Computed maximum atomic spin moment and maximum shift of a host atom for niobium vacancies

Calculations with PBEsol, carried out in VASP, provide the maximum atomic spin moment and maximum shift of a host atom of the 12 niobium vacancies listed in the table below.

```
crystal     crystal structure                                                               defect  max. spin moment of an atom (μB)  max. shift of a host atom (Å)
NbCu3S4                 P-43m                                         Nb vacancy, cell of 31 atoms                              0.10                           0.16
NbPO5                  P4/nmm                                         Nb vacancy, cell of 27 atoms                              1.29                           0.19
NbVO4                 P-42_1m                                         Nb vacancy, cell of 23 atoms                              1.12                           0.32
TiNbCo4                 F-43m                                         Nb vacancy, cell of 23 atoms                              0.00                           0.35
Li2NbSbO6                  R3                                         Nb vacancy, cell of 39 atoms                              0.55                           0.40
LiNbO3                    R-3                                         Nb vacancy, cell of 39 atoms                              0.80                           0.54
NaLiTaNbO6                 R3                                         Nb vacancy, cell of 39 atoms                              0.71                           0.55
YNbO4                    P2/c                                         Nb vacancy, cell of 23 atoms                              0.75                           0.64
NaLiNb2O6                  R3                           Nb vacancy (site 2 of 2), cell of 39 atoms                              0.28                           0.83
Li2NbBiO6                 R-3                                         Nb vacancy, cell of 39 atoms                              0.60                           1.09
KNbO3                    Amm2  Nb vacancy, −1% biaxial strain in the (100) plane, cell of 29 atoms                              0.30                           1.55
RbNbO3                   Amm2                                         Nb vacancy, cell of 29 atoms                              0.31                           1.69
```

Of the crystals in the table, the Nb vacancy in NbPO5 has the largest maximum atomic spin moment (1.29 μB) and the Nb vacancy in TiNbCo4 the smallest (0.00 μB). No clear connection between the maximum atomic spin moment and the maximum shift of a host atom can be discerned in these data.